Computed maximum atomic spin moments for a set of crystals that contain oxygen

Listed below are 8 crystals that contain oxygen with their maximum atomic spin moments, calculated in VASP 6.6.1 at the MS2 level. Structural relaxation was done in advance, with PBE. Unlike the other columns, the mean atomic mass comes directly from the formula.

```
crystal     structure  mean atomic mass (u)  max. spin moment of an atom (μB)
TiNbPb2O6      P4/mmm                    65                             0.390
Ti2TaNbO8        C2/m                    41                             0.592
MgCu3O4         P-43m                    35                             0.640
VGeO4            Cmmm                    31                             1.039
TaV2MoO8         Cmmm                    42                             1.591
HfTiMo2O8        Pmmm                    46                             1.723
SrFeReAsO6         R3                    50                             3.660
Ba2TaFeO6      P4/mmm                    61                             3.892
```

The maximum atomic spin moment is largest for Ba2TaFeO6, at 3.892 μB, and smallest for TiNbPb2O6, at 0.390 μB. The mean atomic mass and the maximum atomic spin moment appear unrelated in these data.